For 12 crystals that contain arsenic, the transverse speed of sound, longitudinal speed of sound and linear thermal expansion coefficient at 300 K were computed with PBEsol in VASP. The table shows them.

```
crystal     structure  transverse speed of sound (km/s)  longitudinal speed of sound (km/s)  linear thermal expansion at 300 K (×10⁻⁶/K)
B4AsN3          P-43m                               7.4                               11.63                                         3.85
Al3AsP2          Imm2                               3.9                                7.03                                         3.18
MoAs           I4_1md                               3.2                                6.04                                         6.30
LaAsO4         I4_1/a                               3.0                                5.95                                         6.93
Li2Zn2AsP       P-4m2                               3.4                                5.50                                        15.68
TaAs2            C2/m                               3.2                                5.25                                         6.63
Li4Zn4As3P      P-43m                               3.2                                5.23                                        15.98
PdPtAs4        P2_1/c                               2.9                                5.11                                         7.86
Pd3PtAs8          R-3                               2.8                                5.11                                         8.44
SrPd2As2       I4/mmm                               2.2                                4.30                                        17.46
In2SbAs           R3m                               2.0                                3.72                                         5.79
KHgAs        P6_3/mmc                               1.7                                2.96                                        25.06
```

As a tendency, a higher longitudinal speed of sound goes with a higher transverse speed of sound. Not every pair follows the tendency. MoAs has a higher longitudinal speed of sound than Li2Zn2AsP (6.04 km/s against 5.50 km/s), yet its transverse speed of sound of 3.2 km/s is lower than the 3.4 km/s of Li2Zn2AsP. Of the crystals in the table, B4AsN3 has the highest longitudinal speed of sound, 11.63 km/s, and KHgAs the lowest longitudinal speed of sound, 2.96 km/s.